## Sheets that contain tungsten, ionisation energy, mean nearest-neighbour distance and effective hole mass

Table of ionisation energy, mean nearest-neighbour distance and effective hole mass for 6 sheets that contain tungsten. The calculations were done in SIESTA with LDA.

| crystal | form | ionisation energy (eV) | mean nearest-neighbour distance (Å) | hole mass (mₑ) |
|---|---|---|---|---|
| WTe2 | single layer | 4.9 | 2.72 | 0.4 |
| WSe2 | 4 layers | 5.1 | 2.54 | 0.7 |
| WMoSe4 | 2 layers | 5.4 | 2.53 | 1.4 |
| W2TeS3 | 2 layers | 4.4 | 2.44 | 0.6 |
| WMoS4 | 2 layers | 5.6 | 2.39 | 0.8 |
| Cu2WS4 | single layer | 5.8 | 2.24 | 0.5 |

There is a general tendency for a higher ionisation energy to come with a smaller mean nearest-neighbour distance. Not every pair follows it. For WSe2 the ionisation energy is 5.1 eV and for W2TeS3 it is 4.4 eV, but the mean nearest-neighbour distance of WSe2 (2.54 Å) is larger than that of W2TeS3 (2.44 Å). Of all crystals in the table, Cu2WS4 has the highest ionisation energy (5.8 eV) and W2TeS3 the lowest ionisation energy (4.4 eV).